## Data brief: band gap, density, maximum zone-centre phonon frequency without LO shift and mean nearest-neighbour distance of crystals that contain sulfur

Using r2SCAN in VASP, the band gap, density, maximum zone-centre phonon frequency without LO shift and mean nearest-neighbour distance were calculated for 13 crystals that contain sulfur, and the results are tabulated below.

| crystal | band gap (eV) | density (g/cm³) | max. phonon at Γ, no LO shift (cm⁻¹) | mean nearest-neighbour distance (Å) |
|---|---|---|---|---|
| Ga2TeS (P4/mmm) | 0.00 | 5.71 | 193 | 2.789 |
| Hg3TeS2 (I-4m2) | 0.00 | 7.54 | 245 | 2.632 |
| HgPbTeS (P3m1) | 0.26 | 6.74 | 186 | 2.777 |
| ZrS (WC type) | 0.00 | 5.72 | 322 | 2.641 |
| Al4SeS3 (Pm) | 2.03 | 2.45 | 493 | 2.315 |
| BaSiSO6 (F-43m) | 0.00 | 5.17 | 691 | 1.846 |
| InAgS2 (P3m1) | 0.00 | 4.79 | 337 | 2.460 |
| Hg4Se3S (P3m1) | 0.00 | 7.72 | 243 | 2.639 |
| Hg4Se3S (P-43m) | 0.00 | 7.73 | 231 | 2.622 |
| YS (rock salt) | 0.00 | 4.77 | 292 | 2.762 |
| PbSnS2 (Pmm2) | 0.00 | 6.21 | 159 | 2.830 |
| Cd3TeS2 (P3m1) | 0.33 | 5.14 | 289 | 2.591 |
| ScS (rock salt) | 0.00 | 3.60 | 316 | 2.609 |

- BaSiSO6 has the highest maximum zone-centre phonon frequency without LO shift (691 cm⁻¹), while PbSnS2 has the lowest maximum zone-centre phonon frequency without LO shift (159 cm⁻¹).
- On the whole, the mean nearest-neighbour distance falls as the maximum zone-centre phonon frequency without LO shift rises.
- Compare YS with Hg4Se3S (P-43m): the maximum zone-centre phonon frequency without LO shift is 292 cm⁻¹ against 231 cm⁻¹, so higher for YS, while the mean nearest-neighbour distance of YS is larger, 2.762 Å against 2.622 Å.
- Similarly, ZrS has a higher maximum zone-centre phonon frequency without LO shift than Cd3TeS2, at 322 cm⁻¹ compared with 289 cm⁻¹, while its mean nearest-neighbour distance is larger, at 2.641 Å compared with 2.591 Å.